For 9 point defects in crystals that contain titanium I calculated the density of states near the Fermi level and maximum shift of a host atom with r2SCAN, using VASP, and the following table sets out the results.

```
crystal     crystal structure                                             defect  DOS within 0.4 eV of the Fermi level (states/eV per atom)  max. shift of a host atom (Å)
TiTaRe2               Heusler                Ti-on-Ta antisite, cell of 32 atoms                                                        0.5                            0.0
Ti2TaNbC4                 R3m  Nb-on-Ti antisite (site 2 of 2), cell of 32 atoms                                                        0.3                            0.0
TiW                 CsCl type                 Ti-on-W antisite, cell of 32 atoms                                                        1.4                            0.0
Ti2Cd                  I4/mmm                       Ti vacancy, cell of 26 atoms                                                        0.8                            0.1
Ti2N                 P4_2/mnm                   N interstitial, cell of 25 atoms                                                        0.4                            0.1
TiTa3Nb2C3                 Cm         Ta vacancy (site 3 of 3), cell of 26 atoms                                                        0.5                            0.1
Zr2TiN3                I4/mmm                       Ti vacancy, cell of 29 atoms                                                        0.3                            0.2
Ti2TaNbRu4               R-3m                Ru-on-Ta antisite, cell of 32 atoms                                                        0.7                            0.2
TiN                 rock salt                   N interstitial, cell of 33 atoms                                                        0.4                            0.6
```

Here density of states near the Fermi level and maximum shift of a host atom do not follow each other in any obvious way. If I average the density of states near the Fermi level over the 3 crystals that contain nitrogen, I get 0.4 states/eV per atom. For the rest the mean is 0.7 states/eV per atom.